**Results for crystals of space group P1 that contain chlorine: formation energy, lattice parameter a and lattice parameter b**

Listed below are 8 crystals of space group P1 that contain chlorine together with their formation energy, lattice parameter a and lattice parameter b, as obtained from calculations with PET-OMat-S+D3(BJ) in UPET.

```
crystal      formation energy (eV/atom)  a (Å)  b (Å)
CsSrCl3                         -2.5843   5.66  5.656
YTaBr2Cl6                       -1.8544   6.33  6.368
YTaBr5Cl3                       -1.7004   6.47  6.499
YTaBr7Cl                        -1.6030   6.50  6.543
TaNbBr5Cl3                      -1.3086   6.96  7.019
Rb2Au2ICl5                      -1.1997   7.07  7.111
Rb2Au2I3Cl3                     -1.0829   7.31  7.409
Cd4AsPCl2                       -0.4320   8.14  8.313
```

The crystals Cd4AsPCl2 and CsSrCl3 mark the two ends of the range in lattice parameter b, with 8.313 Å and 5.656 Å, respectively. Without exception, the crystals fall in the same sequence whether ordered by formation energy or by lattice parameter b.